**Films with (11-20) faces: surface energy and work function**

We run Quantum ESPRESSO with PBEsol on 7 films with (11-20) faces and report their calculated surface energy and work function in the table.

| crystal | crystal structure | film | surface energy (J/m²) | work function (eV) |
|---|---|---|---|---|
| BaAu2(11-20) | P6/mmm | 7.2 Å | 0.7 | 3.308 |
| LiPd(11-20) | WC type | 6.9 Å | 1.3 | 3.484 |
| Ta2C(11-20) | CdI2 type | 7.7 Å | 3.8 | 3.682 |
| WN2(11-20) | P6_3/mmc | 7.3 Å | 3.7 | 3.962 |
| InAg(11-20) | WC type | 6.4 Å | 0.6 | 4.009 |
| GaN(11-20) | R-3m | 4.7 Å | 1.4 | 4.311 |
| FeNi(11-20) | R-3m | 7.4 Å | 2.6 | 4.329 |

The surface energy does not follow the work function in any clear way here. Of all entries, FeNi(11-20) has the largest work function, at 4.329 eV, and BaAu2(11-20) has the smallest, at 3.308 eV.